**Values of energy above the bulk and ionisation energy obtained for sheets that contain magnesium**

For 6 sheets that contain magnesium, the energy above the bulk and ionisation energy were calculated with LDA using CP2K 2026.2, and the results are given in the following table.

| crystal | form | energy above the bulk (J/m²) | ionisation energy (eV) |
|---|---|---|---|
| MgAl2H8 | single layer | 0.438 | 7.69 |
| MgCl2 | 3 layers | 0.170 | 8.46 |
| MgH2O2 | single layer | 0.701 | 4.53 |
| MgSnO2 | single layer | 0.381 | 5.49 |
| Mg2ZnCl6 | single layer | 0.152 | 8.36 |
| MgCdCl4 | single layer | 0.152 | 8.21 |

Splitting the table gave a mean energy above the bulk of 0.158 J/m² for the 3 crystals that contain chlorine and of 0.507 J/m² for the others. The table showed a tendency for the ionisation energy to be lower in crystals where the energy above the bulk was higher. One exception was MgCl2, whose energy above the bulk of 0.170 J/m² was higher than the 0.152 J/m² of MgCdCl4, while its ionisation energy, 8.46 eV, was higher than that of MgCdCl4, 8.21 eV.